Using VASP and rSCAN, we determined the Fermi velocities of 11 crystals that contain nitrogen. The table summarizes these results. Structural relaxation had been performed beforehand with PBE. The column for mean atomic mass followed from the composition alone and did not depend on the calculations.

```
crystal  structure  mean atomic mass (u)  mean Fermi velocity (×10⁵ m/s)
TaN      rock salt                    97                          10.360
WMoN2        P-3m1                    77                           7.432
WMoN2       P4/mmm                    77                           5.169
NbMoCN        P3m1                    54                           3.644
ZrWN2       P4/mmm                    76                           6.058
VMoN2        P-6m2                    44                           3.643
B2SbN          R3m                    39                           4.253
GaInSbN       Pmm2                    80                           7.654
HfMoN2       P-3m1                    76                           3.872
NbMoN2       P-6m2                    54                           3.842
WMoN2        P-6m2                    77                           6.211
```

In general, a higher Fermi velocity went together with a higher mean atomic mass, although not in every case. The tendency did not hold for B2SbN compared with NbMoCN: with a higher Fermi velocity (4.253 ×10⁵ m/s against 3.644 ×10⁵ m/s), B2SbN had a lower mean atomic mass, 39 u against 54 u.